For 8 crystals that contain selenium, the elastic constant C44 and elastic constant C12 were calculated with rVV10 using the unnamed code, and the results are given in the following table.

```
crystal            C44 (GPa)  C12 (GPa)
Bi5PTe3Se3 (P3m1)         27      23.54
PdSe2 (Pa-3)              23      75.18
La2SeCl2F2 (R-3m)         16      61.58
TaSe2 (CdI2 type)         14      24.17
Zn2Al2Se5 (P-3m1)         12      36.64
Mo3Te5Se (R3)             12      28.98
MgSc2Se4 (R-3m)            6      29.05
NbSbSe4 (P-6m2)            1      37.31
```

The highest elastic constant C44 in the table was that of Bi5PTe3Se3 (27 GPa), and the lowest was that of NbSbSe4 (1 GPa). The values did not reveal any clear connection between the elastic constant C12 and the elastic constant C44. The crystals Zn2Al2Se5 and NbSbSe4 had nearly the same elastic constant C12 (36.64 GPa and 37.31 GPa) but clearly different values of elastic constant C44 (12 GPa and 1 GPa).